Computed Young's modulus, bulk modulus and formation energy for crystals of space group P4/nmm

The table brings together 14 crystals of space group P4/nmm and their Young's modulus, bulk modulus and formation energy, every figure the result of a calculation with PET-OMat-S, run in UPET 0.3.1.

| crystal | Young's modulus (GPa) | bulk modulus (GPa) | formation energy (eV/atom) |
|---|---|---|---|
| CoNiPd4 | 169.8 | 161.78 | 0.00 |
| YMnC | 138.8 | 102.52 | -0.29 |
| MnZnGe | 131.1 | 107.27 | -0.10 |
| TaVN | 337.1 | 269.31 | -0.89 |
| ZrCuPb2 | 37.6 | 76.67 | -0.03 |
| SrTiBePb2 | 57.0 | 50.11 | -0.02 |
| NaMgAs | 48.1 | 32.45 | -0.63 |
| SrAg2As2 | 48.2 | 61.39 | -0.44 |
| LaMgBN | 116.8 | 89.43 | -0.71 |
| NaCuSe | 51.5 | 41.41 | -0.60 |
| CoRuAs | 206.9 | 205.49 | -0.07 |
| ZrTiAl6 | 179.2 | 101.98 | -0.43 |
| LaCoNiGe2 | 109.6 | 102.91 | -0.64 |
| Mn2AlCo4Ge | 264.4 | 212.35 | -0.33 |

The Young's modulus and the bulk modulus move together for most of these crystals, a higher Young's modulus generally coming with a higher bulk modulus. One pair that breaks the pattern is NaCuSe and ZrCuPb2. Although NaCuSe has a higher Young's modulus (51.5 GPa, compared with 37.6 GPa for ZrCuPb2), its bulk modulus is lower (41.41 GPa, compared with 76.67 GPa). A mean bulk modulus of 170.63 GPa for the 4 crystals that contain cobalt compares with 93.25 GPa for all the others.

Whether all of these crystals can be made is a question that calculations of this sort leave open. Some have never existed outside a computer.